For this sheet I ran PET-OMat-S calculations in UPET on 10 point defects in crystals that contain nitrogen. The table gives the resulting change in volume per atom and distance to the site's neighbours.

| crystal | crystal structure | defect | change in volume (%) | mean distance to neighbours (Å) |
|---|---|---|---|---|
| Sc2GaInN4 | R-3m | Cd-doped, cell of 32 atoms | 2.2 | 2.349 |
| ZnSiN2 | R3m | Ge-doped, −1.2% biaxial strain in the (0001) plane, cell of 28 atoms | 4.1 | 2.221 |
| TaMoN2 | P-6 | W-doped, cell of 36 atoms | 0.1 | 2.140 |
| Hf5SiN8 | F-43m | 10% Al | -2.0 | 2.148 |
| AlGa4InN6 | P3m1 | 8.33% Fe | 0.3 | 2.010 |
| MgCN2 | P6_3/mmc | 12.5% B | 0.5 | 1.332 |
| TaNb5N6 | P-6m2 | 20% Ti | -1.8 | 2.202 |
| Zr3HfN4 | Cmmm | 25% P | 13.3 | 2.523 |
| ScGaN2 | R-3m | 25% Ca | 2.5 | 2.317 |
| Mg4VN4 | P-43m | 12.5% C | 0.6 | 2.172 |

The distance to the site's neighbours is largest for Zr3HfN4 with 25% P, with 2.523 Å, and smallest for MgCN2 with 12.5% B, with 1.332 Å. In most cases, the crystal with the larger change in volume per atom also has the larger distance to the site's neighbours. I note an exception in MgCN2 with 12.5% B and Hf5SiN8 with 10% Al: MgCN2 with 12.5% B has the larger change in volume per atom (0.5 %, against -2.0 % for Hf5SiN8 with 10% Al), while its distance to the site's neighbours of 1.332 Å is smaller than the 2.148 Å of Hf5SiN8 with 10% Al. Likewise, Ge-doped ZnSiN2 has a larger change in volume per atom than Cd-doped Sc2GaInN4 (4.1 % against 2.2 %), but I find its distance to the site's neighbours to be smaller: 2.221 Å against 2.349 Å.